For 11 crystals of space group I4/mmm, the volume per atom, density and minimum direct gap were calculated with TPSS using VASP, and the results are given below. The mean atomic mass listed in the table follows from the formula of each crystal rather than from the computed results.

```json
[
  {"crystal": "Mg3SeS2", "mean atomic mass (u)": 36.0, "volume per atom (Å³)": 18.762, "density (g/cm³)": 3.2, "minimum direct gap (eV)": 3.04},
  {"crystal": "Pb3SeS2", "mean atomic mass (u)": 127.4, "volume per atom (Å³)": 27.595, "density (g/cm³)": 7.7, "minimum direct gap (eV)": 0.40},
  {"crystal": "Ca2ZnN2", "mean atomic mass (u)": 34.7, "volume per atom (Å³)": 16.192, "density (g/cm³)": 3.6, "minimum direct gap (eV)": 0.97},
  {"crystal": "Sc2GaN3", "mean atomic mass (u)": 33.6, "volume per atom (Å³)": 10.991, "density (g/cm³)": 5.1, "minimum direct gap (eV)": 0.55},
  {"crystal": "SrC2", "mean atomic mass (u)": 37.2, "volume per atom (Å³)": 19.211, "density (g/cm³)": 3.2, "minimum direct gap (eV)": 2.61},
  {"crystal": "Ta2O5", "mean atomic mass (u)": 63.1, "volume per atom (Å³)": 19.236, "density (g/cm³)": 5.4, "minimum direct gap (eV)": 1.74},
  {"crystal": "Sr2ZnN2", "mean atomic mass (u)": 53.7, "volume per atom (Å³)": 19.192, "density (g/cm³)": 4.6, "minimum direct gap (eV)": 0.75},
  {"crystal": "RbAgO", "mean atomic mass (u)": 69.8, "volume per atom (Å³)": 25.323, "density (g/cm³)": 4.6, "minimum direct gap (eV)": 1.65},
  {"crystal": "Al2GaN3", "mean atomic mass (u)": 27.6, "volume per atom (Å³)": 8.796, "density (g/cm³)": 5.2, "minimum direct gap (eV)": 3.50},
  {"crystal": "CsAgO", "mean atomic mass (u)": 85.6, "volume per atom (Å³)": 27.978, "density (g/cm³)": 5.1, "minimum direct gap (eV)": 1.62},
  {"crystal": "Ba2ZnN2", "mean atomic mass (u)": 73.6, "volume per atom (Å³)": 22.549, "density (g/cm³)": 5.4, "minimum direct gap (eV)": 0.57}
]
```

For most crystals in the table, a higher mean atomic mass is accompanied by a larger volume per atom. Against this tendency, the volume per atom of Pb3SeS2 (27.595 Å³) is smaller than that of CsAgO (27.978 Å³), even though the mean atomic mass of Pb3SeS2 (127.4 u) is higher than that of CsAgO (85.6 u). The series Ca2ZnN2 16.192 Å³, Sr2ZnN2 19.192 Å³, Ba2ZnN2 22.549 Å³ differs only in one element, taken from successive periods of the same group. The volume per atom becomes larger at every step.